### Maximum zone-centre phonon frequency without LO shift, volume per atom and minimum optical phonon frequency of crystals that contain arsenic

We calculate the maximum zone-centre phonon frequency without LO shift, volume per atom and minimum optical phonon frequency of 12 crystals that contain arsenic with PBE, using VASP, and collect the results in the table below.

| crystal | max. phonon at Γ, no LO shift (cm⁻¹) | volume per atom (Å³) | min. optical phonon at Γ (cm⁻¹) |
|---|---|---|---|
| Al2Ga3As5 (R3m) | 366 | 23.665 | 43.30 |
| Al2Ga2AsP3 (Amm2) | 422 | 21.522 | 78.54 |
| LiMgAs (half-Heusler) | 312 | 19.897 | 240.07 |
| CoAuAs2S2 (P2_1) | 303 | 17.273 | 73.26 |
| Ga3BiAs2 (I-4m2) | 230 | 26.770 | 40.88 |
| GaIn2Sb2As (Imm2) | 210 | 31.913 | 39.10 |
| AlIn2Sb2As (Imm2) | 303 | 31.858 | 38.47 |
| Mo2AsP (Pmc2_1) | 373 | 15.552 | 135.32 |
| CsBa2AsCl2 (P-6m2) | 160 | 39.657 | 24.82 |
| Al3Ga3As2N4 (Cm) | 585 | 14.585 | 47.53 |
| AlGaSbAs (Cm) | 335 | 26.695 | 43.41 |
| BiAs (R3m) | 152 | 28.950 | 105.66 |

A higher maximum zone-centre phonon frequency without LO shift largely goes together with a smaller volume per atom, though not for every pair of crystals. The tendency does not hold for Al2Ga3As5 and CoAuAs2S2. With a maximum zone-centre phonon frequency without LO shift of 366 cm⁻¹, Al2Ga3As5 exceeds CoAuAs2S2 (303 cm⁻¹) in this respect, but its volume per atom of 23.665 Å³ is larger than that of CoAuAs2S2, which is 17.273 Å³. The mean volume per atom is 30.155 Å³ among the 3 crystals that contain antimony and 23.097 Å³ among the others. The largest volume per atom belongs to CsBa2AsCl2, with 39.657 Å³. At the other end, the volume per atom of Al3Ga3As2N4 is smallest, with 14.585 Å³.